### Maximum shift of a host atom and outward shift of the neighbours of point defects in crystals that contain zinc

Calculations with Stillinger-Weber, performed in LAMMPS, provide the maximum shift of a host atom and outward shift of the neighbours of the 9 point defects in crystals that contain zinc tabulated below.

```
crystal,crystal structure,defect,max. shift of a host atom (Å),mean outward shift of neighbours (Å)
ZnS,wurtzite,"Zn vacancy, −1% biaxial strain in the (0001) plane, cell of 35 atoms",0.33,-0.3
ZnHg2SeS2,P3m1,"Hg-on-Zn antisite, cell of 24 atoms",0.13,0.1
Zn3HgTe4,P3m1,"Hg-on-Zn antisite (site 1 of 3), cell of 32 atoms",0.12,0.1
Zn2CdTe2S,Cm,"Te vacancy (next to 2 Cd and 2 Zn), cell of 35 atoms",0.18,-0.1
Zn2HgTe2Se,P3m1,"Zn-on-Hg antisite, cell of 24 atoms",0.14,-0.1
Zn2Cd2TeSe3,P3m1,"Zn vacancy (next to 1 Se and 3 Te), cell of 31 atoms",0.34,-0.2
ZnCdTeSe,R3m,"Cd-on-Te antisite, cell of 28 atoms",0.04,0.0
ZnCd5Se4S2,P3m1,"Se-on-S antisite (site 1 of 2), cell of 36 atoms",0.06,0.1
ZnCd2S3,Imm2,"Cd-on-Zn antisite, cell of 30 atoms",0.12,0.1
```

As a rule, though not without exceptions, a larger maximum shift of a host atom is accompanied by a smaller outward shift of the neighbours. The trend does not hold for all pairs. The maximum shift of a host atom of the Hg-on-Zn antisite in ZnHg2SeS2 is larger than that of the Cd-on-Te antisite in ZnCdTeSe (0.13 Å against 0.04 Å), but its outward shift of the neighbours is larger (0.1 Å against 0.0 Å). The largest maximum shift of a host atom in the table belongs to the Zn vacancy in Zn2Cd2TeSe3 (0.34 Å), whereas the smallest maximum shift of a host atom is found for the Cd-on-Te antisite in ZnCdTeSe (0.04 Å).